I calculated change in volume per atom and distance to the site's neighbours for 13 point defects in crystals that contain indium with PET-OMAD-S, using UPET. The results are collected in the table below.

```
crystal     crystal structure                                                               defect  change in volume (%)  mean distance to neighbours (Å)
In2O3                    R-3c                                                             12.5% Ga                -3.195                           2.0476
AlInSbAs                 P3m1                                           Zn-doped, cell of 36 atoms                -1.715                           2.5028
In3AsP2                I4/mmm                                           Zn-doped, cell of 30 atoms                -1.096                           2.6431
Al3Ga2InP6                 Pm                                           Si-doped, cell of 24 atoms                -0.796                           2.2936
InAs                rock salt                                            S-doped, cell of 32 atoms                -0.470                           2.8069
GaInP2                    R3m                                                             14.3% Mg                -0.347                           2.4737
AlIn3As2P2               Pmm2                                                             8.33% Hg                -0.161                           2.5650
InP               zinc blende                                                              3.7% Sn                 0.071                           2.5370
AlIn2Sb2As               Imm2  Ge-doped, −4.5% biaxial strain in the (001) plane, cell of 30 atoms                 0.095                           2.5869
In4As3P                 P-43m                                           Ge-doped, cell of 32 atoms                 0.151                           2.5820
GaInN2                   P3m1                                                              12.5% O                 0.574                           2.1202
ScInN2                 P4/mmm                                           Ca-doped, cell of 32 atoms                 1.395                           2.4017
Ga2InAu2             P6_3/mmc                                                               25% Cd                 3.260                           2.8228
```

I see no clear relation between the distance to the site's neighbours and the change in volume per atom in this table. I obtain almost equal distances to the site's neighbours for S-doped InAs and Ga2InAu2 with 25% Cd, 2.8069 Å and 2.8228 Å, yet a change in volume per atom of -0.470 % for S-doped InAs and 3.260 % for Ga2InAu2 with 25% Cd.